### Comparison of density and transverse speed of sound across crystals that contain indium

For 12 crystals that contain indium, we calculated the density and transverse speed of sound with PET-MAD-S 1.6 in UPET 0.3.1, and the results are collected below.

```json
[
  {"crystal": "In2Ag9Au", "structure": "Cmmm", "density (g/cm³)": 10.700, "transverse speed of sound (km/s)": 1.52},
  {"crystal": "Sc3In2N5", "structure": "Immm", "density (g/cm³)": 6.116, "transverse speed of sound (km/s)": 4.54},
  {"crystal": "GaInAsN", "structure": "R3m", "density (g/cm³)": 5.970, "transverse speed of sound (km/s)": 1.94},
  {"crystal": "Al2Ga3InN6", "structure": "Pm", "density (g/cm³)": 5.472, "transverse speed of sound (km/s)": 4.38},
  {"crystal": "Ga3In2As5", "structure": "C2", "density (g/cm³)": 5.414, "transverse speed of sound (km/s)": 2.51},
  {"crystal": "Ti4AlInC2", "structure": "P-6m2", "density (g/cm³)": 5.135, "transverse speed of sound (km/s)": 4.50},
  {"crystal": "AlGa4InAs6", "structure": "C222", "density (g/cm³)": 5.079, "transverse speed of sound (km/s)": 2.71},
  {"crystal": "AlInSbAs", "structure": "Pmm2", "density (g/cm³)": 4.897, "transverse speed of sound (km/s)": 2.31},
  {"crystal": "Al2InBAs4", "structure": "P3m1", "density (g/cm³)": 4.535, "transverse speed of sound (km/s)": 2.95},
  {"crystal": "Al2GaIn2P5", "structure": "R3m", "density (g/cm³)": 3.753, "transverse speed of sound (km/s)": 3.22},
  {"crystal": "Al3GaIn2P6", "structure": "Cm", "density (g/cm³)": 3.541, "transverse speed of sound (km/s)": 3.37},
  {"crystal": "NaInS2", "structure": "I-42d", "density (g/cm³)": 3.168, "transverse speed of sound (km/s)": 1.71}
]
```

We see no consistent pattern between the transverse speed of sound and the density among these entries. The transverse speed of sound ranges from 1.52 km/s for In2Ag9Au up to 4.54 km/s for Sc3In2N5.